The table below lists the calculated distance to the site's neighbours and change in volume per atom of 15 point defects in crystals that contain niobium, obtained with r2SCAN in GPAW 26.7.0.

```
crystal,crystal structure,defect,mean distance to neighbours (Å),change in volume (%)
TaNb5Sb6,Cm,16.7% Si,2.617,-3.384
TaNbS8,P422,12.5% Se,2.325,2.493
NbCrO4,I-4m2,25% N,1.948,0.555
Ta2Nb2AsP3,Cm,25% Hf,2.603,1.520
Nb2CN,Imm2,25% B,2.271,1.423
TaNbP2,Cm,16.7% Ti,2.522,-0.155
NbSi2,P6_422,16.7% As,2.884,1.780
NbSiC2,P3m1,25% N,2.035,-2.495
NbS,WC type,25% Ta,2.517,-0.323
TaNbSb2,Imm2,20% W,2.769,-0.765
NbCo4Mo,F-43m,"Ta-doped, cell of 24 atoms",2.775,-0.034
Ti2NbVSi8,Pmm2,12.5% Ge,2.637,1.612
NaNbS2,P6_3/mmc,"Li-doped, cell of 32 atoms",2.734,-1.119
Nb2AlC,P6_3/mmc,25% Sn,3.064,2.411
TaNb2P3,Fdd2,25% Zr,2.601,1.499
```

The largest change in volume per atom in the table belongs to TaNbS8 with 12.5% Se (2.493 %), and the smallest to TaNb5Sb6 with 16.7% Si (-3.384 %). We find no consistent pattern linking the change in volume per atom to the distance to the site's neighbours in this table.